# Point defects in crystals that contain sulfur: distance to the site's neighbours and maximum gap near the Fermi level

This table contains 6 point defects in crystals that contain sulfur. Their distance to the site's neighbours and maximum gap near the Fermi level were not taken from experiment but calculated with r2SCAN+rVV10 in the unnamed plane-wave code.

```json
[
  {"crystal": "InAgS2", "crystal structure": "I-42d", "defect": "Cd-doped, cell of 32 atoms", "mean distance to neighbours (Å)": 2.52, "max. gap near the Fermi level (eV)": 0.8},
  {"crystal": "Ge8Se7S", "crystal structure": "Pm", "defect": "6.25% Ga", "mean distance to neighbours (Å)": 2.57, "max. gap near the Fermi level (eV)": 0.8},
  {"crystal": "SnS2", "crystal structure": "P6_3mc", "defect": "Hf-doped, cell of 24 atoms", "mean distance to neighbours (Å)": 2.56, "max. gap near the Fermi level (eV)": 1.0},
  {"crystal": "Bi2Te2S", "crystal structure": "R-3m", "defect": "As-doped, cell of 35 atoms", "mean distance to neighbours (Å)": 2.79, "max. gap near the Fermi level (eV)": 0.5},
  {"crystal": "CdCuAgSiS4", "crystal structure": "I-4", "defect": "Au-doped, cell of 32 atoms", "mean distance to neighbours (Å)": 2.50, "max. gap near the Fermi level (eV)": 1.2},
  {"crystal": "GeSnS3", "crystal structure": "P2_1/c", "defect": "Se-doped, cell of 40 atoms", "mean distance to neighbours (Å)": 2.38, "max. gap near the Fermi level (eV)": 1.6}
]
```

Among the listed crystals, the distance to the site's neighbours of As-doped Bi2Te2S is largest and that of Se-doped GeSnS3 is smallest, with 2.79 Å and 2.38 Å respectively. For most crystals in the table, a larger maximum gap near the Fermi level is accompanied by a smaller distance to the site's neighbours. One deviation is found for Hf-doped SnS2 and Cd-doped InAgS2. The maximum gap near the Fermi level is 1.0 eV for Hf-doped SnS2 and 0.8 eV for Cd-doped InAgS2, while the distance to the site's neighbours is 2.56 Å and 2.52 Å, so the distance to the site's neighbours of Hf-doped SnS2 is larger despite its larger maximum gap near the Fermi level.